We consider 6 crystals that contain oxygen. Their net spin moment per atom and effective hole mass, given in the table, are results of r2SCAN+rVV10 calculations carried out in VASP. The structures on which these results rest had been relaxed with r2SCAN beforehand.

```json
[
  {"crystal": "MnO2", "structure": "P4_2nm", "net moment per atom (μB)": 0.0, "hole mass (mₑ)": 1.7},
  {"crystal": "FeSbO3", "structure": "R3m", "net moment per atom (μB)": 0.0, "hole mass (mₑ)": 1.4},
  {"crystal": "InMoO4", "structure": "Cmmm", "net moment per atom (μB)": 0.2, "hole mass (mₑ)": 1.4},
  {"crystal": "KHf2FeO6", "structure": "Amm2", "net moment per atom (μB)": 0.5, "hole mass (mₑ)": 1.8},
  {"crystal": "YCrO3", "structure": "Pnma", "net moment per atom (μB)": 0.6, "hole mass (mₑ)": 2.6},
  {"crystal": "KMnCO3F", "structure": "P-6m2", "net moment per atom (μB)": 0.7, "hole mass (mₑ)": 2.1}
]
```

A larger effective hole mass is generally accompanied by a larger net spin moment per atom in this table. The tendency does not hold in every case. Compare MnO2 and InMoO4: the former has the larger effective hole mass (1.7 mₑ against 1.4 mₑ), but its net spin moment per atom is smaller (0.0 μB against 0.2 μB).